Computed values of formation energy, density of states near the Fermi level and lattice parameter a for crystals of space group P6/mmm that contain iridium

The table below lists the formation energy, density of states near the Fermi level and lattice parameter a of 6 crystals of space group P6/mmm that contain iridium, calculated with r2SCAN in VASP 6.6.1.

```
crystal  formation energy (eV/atom)  DOS within 0.2 eV of the Fermi level (states/eV per atom)   a (Å)
LaIr3B2                     -0.7190                                                        0.3  5.5738
ThIr5                       -0.4730                                                        1.0  5.3040
CeIr5                       -0.3906                                                        1.2  5.2679
LaIr5                       -0.3267                                                        1.2  5.3581
YIr5                        -0.3133                                                        1.2  5.2592
IrPb                         0.2413                                                        0.3  5.7395
```

The largest lattice parameter a in the table belongs to IrPb, at 5.7395 Å. The smallest belongs to YIr5, at 5.2592 Å. The lattice parameter a and the density of states near the Fermi level tend to move in opposite directions: where the lattice parameter a is larger, the density of states near the Fermi level is mostly lower. The tendency does not hold for LaIr5 and ThIr5. Although the lattice parameter a of LaIr5 is larger (5.3581 Å, compared with 5.3040 Å), its density of states near the Fermi level of 1.2 states/eV per atom is higher than the 1.0 states/eV per atom of ThIr5.